**Calculated change in volume per atom and maximum atomic spin moment for point defects in crystals that contain oxygen**

Below, change in volume per atom and maximum atomic spin moment for 9 point defects in crystals that contain oxygen. All of it was calculated in SIESTA at the LDA level.

```
crystal,crystal structure,defect,change in volume (%),max. spin moment of an atom (μB)
SiO2,I-4m2,10% Ag,-0.80,0.169
SiGeN2O,P2_1,16.7% B,-2.34,0.316
ZnIn4CdO8,F-43m,12.5% N,0.77,0.515
Ta2O5,C2/c,10% N,1.25,0.630
TiNbSbO6,P-1,4.17% N,0.94,0.675
ScAlGa2O6,R3,8.33% N,1.26,0.695
Ba2ZrSnO6,P4/mmm,16.7% N,1.77,0.810
TiSnO4,Cmmm,"V-doped, cell of 24 atoms",-0.72,0.878
BaFe2PbO6,P4/mmm,16.7% F,3.17,2.738
```

As the change in volume per atom goes up, the maximum atomic spin moment mostly goes up with it. The trend fails for Ta2O5 with 10% N and V-doped TiSnO4. Ta2O5 with 10% N leads in change in volume per atom, 1.25 % to -0.72 %, and yet its maximum atomic spin moment of 0.630 μB is smaller than the 0.878 μB of V-doped TiSnO4.